**Density and volume per atom calculated for crystals of three elements**

For 12 crystals of three elements, the density and volume per atom are given in the following table. The values were obtained from calculations with rVV10 in the unnamed plane-wave code. The column of mean atomic mass was not produced by the calculations. It is simply worked out from the formula.

| crystal | structure | mean atomic mass (u) | density (g/cm³) | volume per atom (Å³) |
|---|---|---|---|---|
| AlSiTe3 | P-31m | 88 | 4.9 | 29.92 |
| Mn2Pb2Te5 | P-3m1 | 129 | 7.1 | 30.00 |
| MnH2O2 | C2/m | 18 | 3.3 | 9.00 |
| Al3InSe4 | P1 | 64 | 4.0 | 26.87 |
| NbMoS4 | C2/m | 53 | 4.5 | 19.31 |
| InB2N3 | R32 | 30 | 3.5 | 14.27 |
| InCuS | Pma2 | 70 | 4.8 | 24.51 |
| Ge4Te3Se | R-3m | 94 | 5.4 | 28.98 |
| ZnPb2Cl6 | I4/mmm | 77 | 5.2 | 24.37 |
| CdPbO2 | P4/mmm | 88 | 9.1 | 16.13 |
| MoTeS | R3m | 85 | 6.4 | 21.96 |
| Ga2IN | P3m1 | 70 | 5.2 | 22.55 |

When the crystals are compared in pairs, the one with the larger volume per atom usually also has the higher mean atomic mass. Not all crystals follow the trend, as Al3InSe4 and CdPbO2 show. The volume per atom is larger for Al3InSe4 (26.87 Å³ versus 16.13 Å³), but the mean atomic mass of Al3InSe4, 64 u, is lower than that of CdPbO2, 88 u. The largest volume per atom in the table is found for Mn2Pb2Te5 (30.00 Å³), and the smallest volume per atom for MnH2O2 (9.00 Å³).